We calculated the formation energy and minimum direct gap of 9 crystals of three elements. The method was r2SCAN+D3(BJ)-ATM, and the runs were done in the unnamed plane-wave code.

```
crystal   structure  formation energy (eV/atom)  minimum direct gap (eV)
GaIn5N6        P31m                       −0.21                      0.3
MoPBr        P6_3mc                       −0.34                      0.6
TaBiBr8        P2/m                       −1.07                      0.8
GaInSe2       P-6m2                       −0.65                      1.0
LiTaS3          R3c                       −1.22                      1.2
Zr4GeO10       Immm                       −3.16                      1.8
Bi2SeO6        Ccce                       −1.13                      2.8
Ca2Ge3O8       C2/m                       −2.41                      4.3
SrTa2O6       P-31m                       −3.28                      5.0
```

In the table, GaIn5N6 has the highest formation energy. That value is −0.21 eV/atom. At the other end sits SrTa2O6, with −3.28 eV/atom. Now compare the minimum direct gap with the formation energy. Crystals whose minimum direct gap is larger mostly have a lower formation energy. This is a tendency, not a strict rule. Compare GaInSe2 with TaBiBr8. The minimum direct gap is 1.0 eV for GaInSe2 and 0.8 eV for TaBiBr8. The formation energy is −0.65 eV/atom for GaInSe2 and −1.07 eV/atom for TaBiBr8. So here the trend breaks, since the formation energy of GaInSe2 is higher. 4 of the crystals contain oxygen. Their average formation energy comes to −2.50 eV/atom. The other crystals average −0.70 eV/atom.